The table below lists the band gaps of 8 crystals of space group Pmmm that contain silicon, as they were calculated with PBEsol in ABINIT. No calculation was needed for the mean atomic mass, which was obtained from the formula of each crystal.

```
crystal    mean atomic mass (u)  band gap (eV)
ZrTaSi2                   82.09          0.000
Si3SnO8                   27.58          3.049
HfTaSi2                  103.90          0.000
Ti3NbSi4                  43.61          0.000
Si3GeO8                   23.74          3.897
SiGePb2O8                 53.59          0.000
SiGeSn2O8                 38.84          1.105
TiSi3O8                   21.68          1.100
```

Averaged over the 5 crystals that contain oxygen, the band gap came to 1.830 eV, against 0.000 eV for the remaining crystals. As a tendency, the mean atomic mass decreased across the table as the band gap increased. One exception was Si3SnO8: its band gap was larger than that of TiSi3O8 (3.049 eV against 1.100 eV), yet its mean atomic mass, 27.58 u, was higher than the 21.68 u of TiSi3O8.